### Volume per atom, net spin moment per atom outside the frozen 4f shells and formation energy computed for crystals that contain iron

Using VASP at the PBE level, we obtain the volume per atom, net spin moment per atom outside the frozen 4f shells and formation energy for 8 crystals that contain iron. The table below summarizes them. The column of mean atomic masses follows from the formulas and owes nothing to the calculations.

```
crystal             volume per atom (Å³)  mean atomic mass (u)  net moment per atom, without frozen 4f (μB)  formation energy (eV/atom)
Ho5Al2Fe3 (I2_13)                   20.6                 104.6                                        0.000                      -0.159
HoV4FeSn7 (Imm2)                    19.7                  96.6                                        0.000                      -0.062
HoGaFe (Pnma)                       18.4                  96.8                                        0.000                      -0.317
TmAl10Fe2 (Cmcm)                    15.5                  42.3                                        0.000                      -0.348
PrFe2Co2Ge2 (Pnnm)                  15.3                  73.7                                        0.989                      -0.298
NdTaFe4 (P-3m1)                     15.1                  91.4                                        1.122                       0.006
DyCr4Ga6Fe2 (Immm)                  14.7                  69.3                                        0.371                      -0.130
Nd2Fe3Cu9P7 (P-6)                   14.2                  59.3                                        0.376                      -0.374
```

A near match in volume per atom between TmAl10Fe2 (15.5 Å³) and PrFe2Co2Ge2 (15.3 Å³) does not carry over to the net spin moment per atom outside the frozen 4f shells, which is 0.000 μB for the one and 0.989 μB for the other. A larger volume per atom tends to go with a smaller net spin moment per atom outside the frozen 4f shells in this table. One exception concerns PrFe2Co2Ge2 and DyCr4Ga6Fe2: PrFe2Co2Ge2 has the larger volume per atom, 15.3 Å³ compared with 14.7 Å³, but its net spin moment per atom outside the frozen 4f shells, 0.989 μB, is larger than the 0.371 μB of DyCr4Ga6Fe2. The mean net spin moment per atom outside the frozen 4f shells is 0.000 μB among the 3 crystals that contain holmium and 0.572 μB among the others.